### Tabulated mean nearest-neighbour distance, bulk modulus, maximum zone-centre phonon frequency without LO shift and minimum optical phonon frequency for crystals of space group C2/m that contain tellurium

The table below lists the mean nearest-neighbour distance, bulk modulus, maximum zone-centre phonon frequency without LO shift and minimum optical phonon frequency of 12 crystals of space group C2/m that contain tellurium. All values were calculated with PET-OMat-S using UPET.

```
crystal	mean nearest-neighbour distance (Å)	bulk modulus (GPa)	max. phonon at Γ, no LO shift (cm⁻¹)	min. optical phonon at Γ (cm⁻¹)
FeCo2Te4	2.5654	48.2	219	77.9
Fe3Te4	2.5572	73.0	250	84.2
Sn6Te3Se2S	3.0319	45.3	134	-47.4
Sn5Te4Se	3.1254	39.9	116	-34.6
Pb7TeSe6	3.1087	42.8	135	18.9
Ge5TeSe4	2.8004	47.6	155	-102.9
Tl2BiSbTe4	3.2089	27.3	122	29.4
Pb5TeSe4	3.1129	42.2	128	19.1
Ni5Te8	2.6026	64.1	201	57.4
Sn7TeSe6	3.0263	43.2	141	-37.1
Sn5TeSe4	3.0240	42.9	126	-36.3
Ti5Te2Se2	2.6527	67.2	293	85.9
```

The mean nearest-neighbour distance and the bulk modulus are broadly related in the opposite sense, a larger mean nearest-neighbour distance usually going with a lower bulk modulus. Comparison of Sn6Te3Se2S with Sn5TeSe4 shows a departure from this pattern. The mean nearest-neighbour distance of Sn6Te3Se2S is larger (3.0319 Å compared with 3.0240 Å), whereas its bulk modulus is higher (45.3 GPa compared with 42.9 GPa). The crystals FeCo2Te4 and Fe3Te4 have nearly the same mean nearest-neighbour distance (2.5654 Å and 2.5572 Å), yet their bulk moduli differ clearly (48.2 GPa and 73.0 GPa). In the series Ge5TeSe4 47.6 GPa, Sn5TeSe4 42.9 GPa, Pb5TeSe4 42.2 GPa, in which a single element is replaced by the next one down its group, the bulk modulus falls at each step.

Where a phonon frequency appears as negative in the table, an imaginary frequency is meant, and the structure is thereby shown not to be stable in this form.